The table lists the band gaps of 16 crystals that contain arsenic, calculated with PBE+D3 in GPAW 26.7.0. Geometries were relaxed with PBE before the runs reported here. Mean atomic masses come from the chemical formulas, not from the calculations.

```
crystal       structure  band gap (eV)  mean atomic mass (u)
AlGa5As6           P3m1          0.364                 68.76
Al3InAs4             Pm          0.996                 61.93
AlGa2As2N          Imm2          0.000                 55.05
AlGa3In2As5P         P1          0.329                 72.61
CdHgAsCl           P3m1          0.000                105.84
AlInAsP              Pm          0.892                 61.92
Al2SbAs             R3m          0.369                 62.66
In2SbAs          Pmn2_1          0.000                106.58
GaInAs2              Cm          0.000                 83.60
AlGa2InAs2P2         Pm          0.607                 61.63
GaInAsP             R3m          0.187                 72.61
Al7Sb2As2P3          P1          1.310                 48.23
Al2Ga2InAs5          Cm          0.564                 68.28
Al2Ga2InAs4P         Cm          0.762                 63.89
CeAsP            P4/nmm          0.000                 82.01
GaInAs2             R3m          0.000                 83.60
```

Broadly, a higher mean atomic mass goes with a smaller band gap in this set. Al2Ga2InAs5 runs against this trend: its mean atomic mass is higher than that of AlGa2As2N (68.28 u against 55.05 u), yet its band gap, at 0.564 eV, is larger than the 0.000 eV of AlGa2As2N. Compare Al3InAs4 and Al2SbAs. Their mean atomic masses are close, 61.93 u and 62.66 u, yet their band gaps are 0.996 eV and 0.369 eV. The 10 crystals that contain aluminium have a mean band gap of 0.619 eV, the others 0.031 eV.

Compared with measurement, band gaps from PBE+D3 are usually too small.